For 16 crystals of two elements, we calculated the minimum direct gap, volume per atom and density with LAK, using VASP, and the results are collected in the table below.

| crystal | structure | minimum direct gap (eV) | volume per atom (Å³) | density (g/cm³) |
|---|---|---|---|---|
| Mg2Si | antifluorite | 2.8 | 20.980 | 2.0 |
| LiCl | rock salt | 7.8 | 16.354 | 2.2 |
| SiC | R-3m | 2.6 | 11.062 | 3.0 |
| Si5Ge3 | Amm2 | 1.2 | 21.677 | 3.4 |
| Mg3As2 | P-3m1 | 2.1 | 21.387 | 3.5 |
| Si3Ge2 | R-3m | 1.2 | 21.792 | 3.5 |
| ZnCl2 | Pnnm | 4.2 | 21.358 | 3.5 |
| Si2Sn | Imm2 | 1.2 | 25.384 | 3.8 |
| AlAs | Pa-3 | 1.0 | 21.875 | 3.9 |
| SnO2 | P3_221 | 2.4 | 17.055 | 4.9 |
| ZnTe | zinc blende | 1.7 | 30.217 | 5.3 |
| CdO | zinc blende | 0.2 | 17.203 | 6.2 |
| CoSb3 | Im-3 | 0.4 | 24.575 | 7.2 |
| InN | rock salt | 1.3 | 13.039 | 8.2 |
| RuSb2 | Pnnm | 0.7 | 22.605 | 8.4 |
| OsSi | P2_13 | 0.8 | 13.681 | 13.2 |

Among these crystals, OsSi has the highest density at 13.2 g/cm³, while Mg2Si has the lowest at 2.0 g/cm³. In general, the minimum direct gap is smaller where the density is higher, although the trend is not strict. The trend does not hold for SnO2 and Si5Ge3. Although the density of SnO2, 4.9 g/cm³, is higher than that of Si5Ge3, 3.4 g/cm³, its minimum direct gap is larger, at 2.4 eV against 1.2 eV. The comparison of InN with AlAs departs from the tendency as well, since InN has the higher density, 8.2 g/cm³ compared with 3.9 g/cm³, while its minimum direct gap is larger, at 1.3 eV against 1.0 eV.